Computed Young's modulus, volume per atom and bulk modulus of crystals that contain cobalt

For 16 crystals that contain cobalt, Young's modulus, volume per atom and bulk modulus were calculated with PET-OMat-S in UPET and are given in the table.

```
crystal,structure,Young's modulus (GPa),volume per atom (Å³),bulk modulus (GPa)
CrCoO3,R32,296.03,9.43,202
MnCoNi,I4mm,235.26,10.61,95
FeCoNi9Pt,P3m1,234.42,11.34,189
Fe3Co2,C2/m,228.10,11.47,175
Fe2Co3Ni3,P4mm,221.57,11.00,171
Fe2Co6Ni6PdPt,I-42m,218.87,11.55,177
Mg2CoNi4RhC2,I4/mmm,198.24,11.39,180
FeCo2Ni,Pmmm,187.59,11.05,174
CoNiCu2,P4mm,183.17,11.30,166
CoCu3,Pmm2,153.42,11.58,155
MnFe2CoPd2,P2/m,151.67,13.51,158
Co8As3P,Pm,146.88,11.75,165
FeCo3,P-3m1,144.29,11.04,133
Al3CoNi,R3m,133.72,13.61,109
Al5Co3,Pm,124.57,12.90,134
Al8CoCu2Rh,P422,41.21,14.85,97
```

The volume per atom ranged from 9.43 Å³ for CrCoO3 to 14.85 Å³ for Al8CoCu2Rh. On the whole, a larger volume per atom went with a lower Young's modulus in this table. The comparison of Fe2Co6Ni6PdPt with FeCo3 ran the other way. With 11.55 Å³ against 11.04 Å³, Fe2Co6Ni6PdPt had the larger volume per atom, yet its Young's modulus of 218.87 GPa was higher than the 144.29 GPa of FeCo3. Crystals that contain aluminium, 3 in all, averaged 13.79 Å³ in volume per atom, against 11.31 Å³ for the remaining ones.

Some of the crystals considered exist only on paper, and calculations of this kind do not show which of them can be made.